# Table of maximum atomic spin moment and formation energy for crystals that contain oxygen

Below are 12 crystals that contain oxygen. For each, the maximum atomic spin moment and formation energy are given. The values come from PBE+U calculations in VASP.

| crystal | structure | max. spin moment of an atom (μB) | formation energy (eV/atom) |
|---|---|---|---|
| Rb5KCo2O5 | Cm | 2.52 | -1.371 |
| Na4CoAuO5 | Cmcm | 2.97 | -1.467 |
| Na3Li2CoO4 | Pmn2_1 | 2.95 | -1.683 |
| VAlAg2O4 | Imma | 1.93 | -1.764 |
| Na2CoSnO4 | Pc | 2.68 | -1.800 |
| Mn5InO7 | P6_3/mmc | 4.57 | -1.973 |
| Ba2Mn2CuO5 | Cmmm | 4.22 | -2.119 |
| Cr6MoO12 | R-3 | 2.98 | -2.160 |
| Ca2CoMoO6 | I4/m | 2.68 | -2.502 |
| BaSr2Cr6O12 | P-6 | 2.99 | -2.543 |
| NaYMnO4 | Pbcm | 2.98 | -2.608 |
| Ba2Al3NiO8 | P2_1 | 2.11 | -2.967 |

Of all entries, Rb5KCo2O5 has the highest formation energy: -1.371 eV/atom. At the other end is Ba2Al3NiO8, with -2.967 eV/atom. Sorting by maximum atomic spin moment gives no clear order in the formation energy.